## Gold-doped crystals that contain fluorine: substitution energy and gap between filled and empty levels

Calculated with PBE in VASP 6.6.1: substitution energy and gap between filled and empty levels for 6 gold-doped crystals that contain fluorine.

```
crystal	crystal structure	defect	substitution energy (eV)	gap between filled and empty levels (eV)
CaMgF4	I4_1md	Au-doped, cell of 24 atoms	9.58	0.583
Ca3PbF8	P4/mmm	Au-doped, cell of 48 atoms	5.61	0.000
PbIF	–	Au-doped, sheet, cell of 24 atoms	2.38	0.000
CaCdF4	R-3m	Au-doped, cell of 24 atoms	9.95	0.836
MgF2	rutile	Au-doped, +1.5% biaxial strain in the (001) plane, cell of 24 atoms	9.07	0.510
ZnF2	rutile	Au-doped, cell of 24 atoms	5.11	0.470
```

A larger gap between filled and empty levels generally goes with a higher substitution energy here, though not in every case. Compare Au-doped ZnF2 and Au-doped Ca3PbF8. Au-doped ZnF2 has a larger gap between filled and empty levels (0.470 eV vs 0.000 eV), but its substitution energy is lower: 5.11 eV vs 5.61 eV.